Listed in the table are the density and volume per atom of 9 crystals of two elements, computed with PBE using the VASP code. Unlike the other columns, the mean atomic mass needs no calculation of this kind, since it is fixed by the formula.

```
crystal    structure  mean atomic mass (u)  density (g/cm³)  volume per atom (Å³)
TiB2        P6_3/mmc                    23             4.10                   9.4
Al2Cu          P-3m1                    39             4.40                  14.8
ZnS3         P-42_1m                    40             3.67                  18.3
Mn3O      Cu3Au type                    45             6.90                  10.9
SiGe2      CdI2 type                    58             5.04                  19.0
InP             Cmcm                    73             5.37                  22.5
Zr7B             R-3                    81             6.21                  21.7
SrTe     zinc blende                   108             3.42                  52.2
WSe2           F-43m                   114             9.50                  19.9
```

The volume per atom ranges from 9.4 Å³ for TiB2 up to 52.2 Å³ for SrTe. A larger volume per atom and a higher mean atomic mass tend to go together in these crystals, even if not every crystal fits the pattern. InP and WSe2 are an example that does not fit. Although the volume per atom of InP is larger (22.5 Å³, versus 19.9 Å³ for WSe2), its mean atomic mass is lower (73 u, versus 114 u).